### A computational survey of effective electron mass and formation energy in crystals that contain zinc

We report the effective electron mass and formation energy of 7 crystals that contain zinc, calculated at the PBEsol level with GPAW.

| crystal | electron mass (mₑ) | formation energy (eV/atom) |
|---|---|---|
| MgZnCd2F8 (Immm) | 0.5 | -2.497 |
| CsZnCl3 (R-3m) | 0.4 | -1.565 |
| Mg5ZnO6 (C2/m) | 0.3 | -2.536 |
| Zn3CdSi2Ge2O12 (P1) | 0.3 | -1.793 |
| Zn8SeS7 (P3m1) | 0.2 | -0.803 |
| Zn2HgSeS2 (P3m1) | 0.1 | -0.548 |
| ZnCd2Te2Se (Imm2) | 0.1 | -0.432 |

In broad terms, the effective electron mass tends to be smaller where the formation energy is higher. One exception is CsZnCl3 relative to Mg5ZnO6. The formation energy is -1.565 eV/atom for CsZnCl3 and -2.536 eV/atom for Mg5ZnO6, but the effective electron mass of CsZnCl3, 0.4 mₑ, is larger than the 0.3 mₑ of Mg5ZnO6.